Listed below are the volume per atom and density of 17 crystals that contain aluminium, as calculated with PBEsol using VASP 6.6.1.

| crystal | structure | volume per atom (Å³) | density (g/cm³) |
|---|---|---|---|
| Al5C3N | P6_3/mmc | 11.12 | 3.1 |
| AlInB2P4 | Amm2 | 16.59 | 3.6 |
| Al3InSbP3 | Pmm2 | 23.64 | 3.6 |
| YAl3N4 | Pm | 12.10 | 3.9 |
| MgAl4CuO8 | F-43m | 9.48 | 4.1 |
| Al4BSb2As3 | R3m | 23.58 | 4.1 |
| AlB3As2N2 | R3m | 10.95 | 4.5 |
| LaSc3Al4O12 | Im-3m | 9.74 | 4.9 |
| Al5Ni2Cu | Pm | 13.25 | 4.9 |
| Al2Ga2BiAs3 | Fmm2 | 24.79 | 5.3 |
| AlB2Sb3 | Imm2 | 21.32 | 5.4 |
| TaAl5 | R-3c | 16.00 | 5.5 |
| AlAuPt2F12 | P-1 | 13.33 | 6.6 |
| Zr2AlSb | Pmn2_1 | 20.66 | 6.7 |
| Nb2Al3CuRu4 | Amm2 | 14.12 | 8.6 |
| ZrHfAlN3 | Imm2 | 10.66 | 8.8 |
| AlAgPtRu | P4/nmm | 14.62 | 12.2 |

No clear relation between the density and the volume per atom is apparent in this table. The relation used is ρ = 1.6605 × m/V, where m is the mean atomic mass in u, V is the volume per atom in Å³, and ρ is the density in g/cm³.